# Crystals that contain selenium: effective electron mass and density

For 15 crystals that contain selenium, the table gives the effective electron mass and density as calculated with r2SCAN+D3(BJ) in VASP 6.6.1.

| crystal | structure | electron mass (mₑ) | density (g/cm³) |
|---|---|---|---|
| GaSeBr7 | Pc | 1.682 | 3.87 |
| NbCuSe2O7 | Cmcm | 1.169 | 4.90 |
| H2SeO3 | P1 | 1.160 | 3.36 |
| AlPSe4 | I222 | 0.725 | 3.71 |
| Al2TeSe | R3m | 0.439 | 3.86 |
| Sr2SeS | P4/mmm | 0.397 | 4.12 |
| GeSnSe2S2 | P3m1 | 0.367 | 4.99 |
| InSbSe | Pm | 0.360 | 5.22 |
| GaSb3Te2Se2S2 | Cm | 0.358 | 5.56 |
| Sn3Se5S | Cm | 0.343 | 5.60 |
| GaIn3Se2S2 | P3m1 | 0.152 | 4.94 |
| Ga4In4Se7S | Pm | 0.149 | 5.16 |
| AlIn7Se8 | Cm | 0.136 | 5.23 |
| BiSb3Te2Se4 | Pm | 0.134 | 6.46 |
| AlAuSe2 | I-42d | 0.099 | 6.66 |

A larger effective electron mass generally goes with a lower density. NbCuSe2O7 and Al2TeSe run against this tendency. NbCuSe2O7 has the larger effective electron mass, 1.169 mₑ against 0.439 mₑ, but its density, 4.90 g/cm³, is higher than the 3.86 g/cm³ of Al2TeSe. The same deviation also occurs for InSbSe and GaIn3Se2S2. With 0.360 mₑ, InSbSe has the larger effective electron mass of the two (GaIn3Se2S2: 0.152 mₑ), yet its density of 5.22 g/cm³ is higher than the 4.94 g/cm³ of GaIn3Se2S2. Averaged over the 3 crystals that contain antimony, the density is 5.75 g/cm³. Averaged over the others, it is 4.70 g/cm³. In the table, AlAuSe2 has the highest density, at 6.66 g/cm³, and H2SeO3 has the lowest density, at 3.36 g/cm³.